We calculated the minimum optical phonon frequency and formation energy of 14 crystals of space group Pmmm with PET-MAD-S 1.6 in UPET 0.3.1 and give the results in the table.

| crystal | min. optical phonon at Γ (cm⁻¹) | formation energy (eV/atom) |
|---|---|---|
| TaNbW2 | 126.63 | −0.055 |
| Zn2PdPt | 98.06 | −0.634 |
| Ta5AlC6 | 88.28 | −0.618 |
| Ta3AgPtW3 | 58.73 | 0.055 |
| La2In3Sn2Pb | 40.13 | −0.610 |
| CsSnI2Br | 20.38 | −1.260 |
| Pb4Se3S | −45.74 | −0.685 |
| ZrHfTa2Si4 | −81.42 | −0.331 |
| Zr2TiNbSi4 | −115.65 | −0.459 |
| HfNbSiGe | −133.33 | −0.340 |
| ZrTaSi2 | −138.40 | −0.326 |
| HfVSi2 | −140.31 | −0.287 |
| Y3ScGa2N6 | −246.14 | −1.251 |
| YInB2N4 | −723.36 | 0.743 |

The formation energies do not follow the minimum optical phonon frequencies in any clear way in these data. The highest formation energy in the set belongs to YInB2N4 at 0.743 eV/atom, the lowest to CsSnI2Br at −1.260 eV/atom. A few words on reading the phonon table: any frequency listed as negative is really imaginary, and an imaginary mode shows that the structure is not stable in this form.